This table holds the minimum direct gap and ionisation energy of 11 films with (100) faces, calculated with r2SCAN in VASP. Before these calculations I had relaxed all crystal structures with PBEsol.

| crystal | crystal structure | film | minimum direct gap (eV) | ionisation energy (eV) |
|---|---|---|---|---|
| In2BSb3(100) | Imm2 | 8.4 Å | 0.36 | 4.64 |
| GaIn4Sb5(100) | Imm2 | 6.8 Å | 0.47 | 4.76 |
| In5SbAs4(100) | I-4m2 | 4.4 Å | 1.41 | 5.02 |
| BaIF(100) | P4/nmm | 9.2 Å | 4.46 | 5.44 |
| Zn3CdHgSe5(100) | Imm2 | 6.2 Å | 1.60 | 5.53 |
| Al3As2P(100) | I-4m2 | 5.9 Å | 0.79 | 5.66 |
| ZrO2(100) | P4_2/nmc | 7.2 Å | 4.02 | 6.15 |
| HfO2(100) | P4_2/nmc | 3.6 Å | 4.42 | 6.37 |
| Ga2O3(100) | C2/m | 17.9 Å | 2.91 | 7.38 |
| NaMgF3(100) | Pnma | 11.0 Å | 6.81 | 8.52 |
| GeSnO4(100) | P-42_1m | 4.6 Å | 3.21 | 8.84 |

Of all entries, GeSnO4(100) comes out with the highest ionisation energy (8.84 eV). The lowest ionisation energy is that of In2BSb3(100), at 4.64 eV. On the whole, the ionisation energy is higher where the minimum direct gap is larger. One pair that does not fit is BaIF(100) (minimum direct gap 4.46 eV, ionisation energy 5.44 eV) and Ga2O3(100) (minimum direct gap 2.91 eV, ionisation energy 7.38 eV). The minimum direct gap of BaIF(100) is larger, and still its ionisation energy is lower. I split the table: the 3 crystals that contain indium average 4.81 eV in ionisation energy, the remaining ones 6.74 eV.